### Sheets that contain selenium: band gap and electron affinity

Below are 9 sheets that contain selenium. For each one, the table shows the band gap and electron affinity that come out of our optB88-vdW calculations in SIESTA. We don't relax the structures in these runs. That step uses r2SCAN+D3(BJ), a different method, and happens first.

\begin{tabular}{lrrr}
\hline
crystal & form & band gap (eV) & electron affinity (eV) \\
\hline
BiSbTe2Se & 2 layers & 0.6 & 4.6 \\
ZrHf3Se8 & 2 layers & 0.6 & 5.3 \\
HfSeS & 2 layers & 0.8 & 5.3 \\
Mo2SeS3 & 2 layers & 1.0 & 4.2 \\
WMoSe3S & 2 layers & 1.3 & 4.3 \\
Bi2Se3 & single layer & 1.3 & 4.5 \\
Nb2SeS3Br4 & single layer & 1.5 & 4.3 \\
AlSe & 4 layers & 1.5 & 3.5 \\
MoSe2 & single layer & 1.5 & 4.2 \\
\hline
\end{tabular}

If we compare any two crystals, the one with the larger band gap most often has the smaller electron affinity. Take Nb2SeS3Br4 and Mo2SeS3. The band gap of Nb2SeS3Br4 is larger, 1.5 eV against 1.0 eV, but its electron affinity, 4.3 eV, is larger than that of Mo2SeS3, 4.2 eV.